Point defects in crystals that contain silicon: calculated density of states near the Fermi level, change in volume per atom, distance to the site's neighbours and substitution energy

The table below lists the density of states near the Fermi level, change in volume per atom, distance to the site's neighbours and substitution energy of 11 point defects in crystals that contain silicon. All values were calculated with PBE in the unnamed plane-wave code.

\begin{tabular}{lrrrrrr}
\hline
crystal & crystal structure & defect & DOS within 0.4 eV of the Fermi level (states/eV per atom) & change in volume (\%) & mean distance to neighbours (Å) & substitution energy (eV) \\
\hline
Si8GeC7 & Pm & Ga-doped, cell of 32 atoms & 0.01 & 0.970 & 2.07 & -0.23 \\
WMoSi2Ge2 & Cmmm & Ga-doped, cell of 36 atoms & 0.21 & -0.027 & 2.69 & -0.16 \\
NiPdSiGe & Pmn2\_1 & Ga-doped, cell of 32 atoms & 0.31 & 0.502 & 2.61 & -0.10 \\
TiSiGe & F222 & Al-doped, cell of 36 atoms & 0.40 & 0.086 & 2.74 & 0.03 \\
HfTi3Si3Ge & Pm & Ta-doped, cell of 32 atoms & 0.40 & 0.049 & 2.71 & 0.66 \\
NiPdSi2 & Pmn2\_1 & In-doped, cell of 32 atoms & 0.30 & 2.110 & 2.69 & 0.72 \\
CoNi3Si4 & R3 & Ge-doped, cell of 32 atoms & 0.36 & 0.931 & 2.61 & 0.76 \\
Ni3PtSi2Ge2 & Amm2 & Al-doped, cell of 32 atoms & 0.36 & 2.458 & 2.69 & 1.71 \\
CoNi3Si8 & Cmmm & Cu-doped, cell of 24 atoms & 0.27 & 1.680 & 2.41 & 1.88 \\
TaSiC2 & P3m1 & In-doped, cell of 48 atoms & 0.22 & 1.875 & 2.18 & 2.73 \\
VSi2 & P6\_422 & Bi-doped, cell of 27 atoms & 0.49 & 4.449 & 2.73 & 3.62 \\
\hline
\end{tabular}

- Of the crystals in the table, Bi-doped VSi2 had the largest change in volume per atom, at 4.449 %, and Ga-doped WMoSi2Ge2 the smallest, at -0.027 %.
- The substitution energy and the change in volume per atom tended to rise together: where the substitution energy was higher, the change in volume per atom was usually larger as well.
- A comparison of Ta-doped HfTi3Si3Ge and Ga-doped Si8GeC7 gave a contrary result: Ta-doped HfTi3Si3Ge had a higher substitution energy (0.66 eV, against -0.23 eV for Ga-doped Si8GeC7), but its change in volume per atom was smaller (0.049 %, against 0.970 %).
- Among the crystals in the table, 6 contain germanium. Their mean change in volume per atom was 0.673 %, while that of the others was 2.209 %.

The defects carried no charge, and their energies were referenced to the pure elements as the source and sink of atoms.